### Density of states near the Fermi level, surface energy and work function in a set of films with (110) faces

This section reports calculated values of the density of states near the Fermi level, surface energy and work function for 10 films with (110) faces. All calculations were carried out in CP2K 2026.2 at the PBE level.

| crystal | crystal structure | film | DOS within 0.2 eV of the Fermi level (states/eV per atom) | surface energy (J/m²) | work function (eV) |
|---|---|---|---|---|---|
| Li9Al4(110) | P-1 | 13.0 Å | 0.4 | 0.98 | 3.82 |
| HfWTe8(110) | P422 | 9.3 Å | 0.5 | 0.15 | 3.16 |
| NiPtSi(110) | I-4m2 | 3.9 Å | 0.6 | 1.57 | 5.09 |
| LaIr2As2(110) | P4/nmm | 6.5 Å | 0.6 | 1.04 | 3.92 |
| WMoSi4(110) | Cmme | 3.9 Å | 0.6 | 2.47 | 4.89 |
| VAl(110) | P4/mmm | 7.6 Å | 0.8 | 1.84 | 4.36 |
| BaHfZn2(110) | P4/mmm | 9.9 Å | 0.8 | 0.58 | 2.48 |
| VNiPt(110) | Imm2 | 10.8 Å | 1.0 | 2.07 | 5.03 |
| Nb3W(110) | Fm-3m | 6.9 Å | 1.1 | 2.38 | 4.74 |
| Ti2RuRe(110) | Heusler | 6.6 Å | 1.2 | 2.76 | 4.75 |

The highest density of states near the Fermi level in the table belongs to Ti2RuRe(110) (1.2 states/eV per atom), whereas the lowest density of states near the Fermi level is found for Li9Al4(110) (0.4 states/eV per atom). As a rule, though not without exceptions, a higher density of states near the Fermi level is accompanied by a higher surface energy. Against this tendency, VAl(110) has a higher density of states near the Fermi level than WMoSi4(110) (0.8 states/eV per atom and 0.6 states/eV per atom) but a lower surface energy (1.84 J/m² and 2.47 J/m²).